We calculate the mean nearest-neighbour distance, maximum zone-centre phonon frequency without LO shift and minimum optical phonon frequency of 7 crystals of three elements with WC, using SIESTA, and collect the results in the table below. The formula gives the mean atomic mass, so no calculation enters it.

| crystal | structure | mean atomic mass (u) | mean nearest-neighbour distance (Å) | max. phonon at Γ, no LO shift (cm⁻¹) | min. optical phonon at Γ (cm⁻¹) |
|---|---|---|---|---|---|
| ZnCdTe2 | R3m | 108.2 | 2.6976 | 182 | 27 |
| Sn2SeS | P4/mmm | 87.1 | 2.9509 | 100 | -56 |
| AgBiS2 | R-3m | 95.2 | 2.7480 | 256 | 80 |
| Ga2SbAs | P3m1 | 84.0 | 2.5265 | 253 | 42 |
| MgZnO2 | Pmn2_1 | 30.4 | 1.9534 | 561 | 94 |
| NaAgO | P4/mmm | 49.0 | 2.1637 | 591 | 73 |
| GaCuO2 | P6_3/mmc | 41.3 | 1.8891 | 755 | 45 |

Crystals with a higher maximum zone-centre phonon frequency without LO shift mostly have a smaller mean nearest-neighbour distance. One departure is seen for AgBiS2, whose maximum zone-centre phonon frequency without LO shift of 256 cm⁻¹ is higher than the 182 cm⁻¹ of ZnCdTe2, while its mean nearest-neighbour distance of 2.7480 Å is larger than the 2.6976 Å of ZnCdTe2. For mean nearest-neighbour distance, the values run between 1.8891 Å for GaCuO2 and 2.9509 Å for Sn2SeS.

A negative value in this table stands for an imaginary phonon frequency, which means the structure is not stable in this form.